## Debye temperature, Young's modulus and mean nearest-neighbour distance of crystals that contain potassium

The table lists the Debye temperature, Young's modulus and mean nearest-neighbour distance of 12 crystals that contain potassium, as calculated with PET-MAD-S 1.6 in UPET.

| crystal | structure | elastic Debye temperature (K) | Young's modulus (GPa) | mean nearest-neighbour distance (Å) |
|---|---|---|---|---|
| KTlAs2F12 | P-1 | 207 | 26.4 | 1.8877 |
| KNaNiF6 | F-43m | 273 | 32.3 | 1.9991 |
| KClF2 | R-3m | 229 | 23.0 | 2.0794 |
| KAgSnF6 | F-43m | 201 | 26.3 | 2.1456 |
| KWN2F | P4/mmm | 561 | 268.4 | 2.1628 |
| K2PtCl6 | Fm-3m | 176 | 21.7 | 2.5864 |
| KSn3P3 | Pnma | 202 | 34.4 | 2.6591 |
| K6NbAsSe8 | R3 | 141 | 16.1 | 2.7168 |
| KNa3Au8 | P3m1 | 183 | 67.6 | 2.9354 |
| K4HgAs2 | R-3m | 144 | 17.6 | 2.9915 |
| K2BiSbTe4 | C2/m | 162 | 34.9 | 3.2321 |
| KSr2AsI2 | P-6m2 | 167 | 29.1 | 3.3093 |

With 3.3093 Å, the mean nearest-neighbour distance of KSr2AsI2 is the largest in the table. That of KTlAs2F12, 1.8877 Å, is the smallest. As a rule, crystals whose Debye temperature is higher have a smaller mean nearest-neighbour distance. One departure is seen for KWN2F, whose Debye temperature of 561 K is higher than the 207 K of KTlAs2F12, while its mean nearest-neighbour distance of 2.1628 Å is larger than the 1.8877 Å of KTlAs2F12.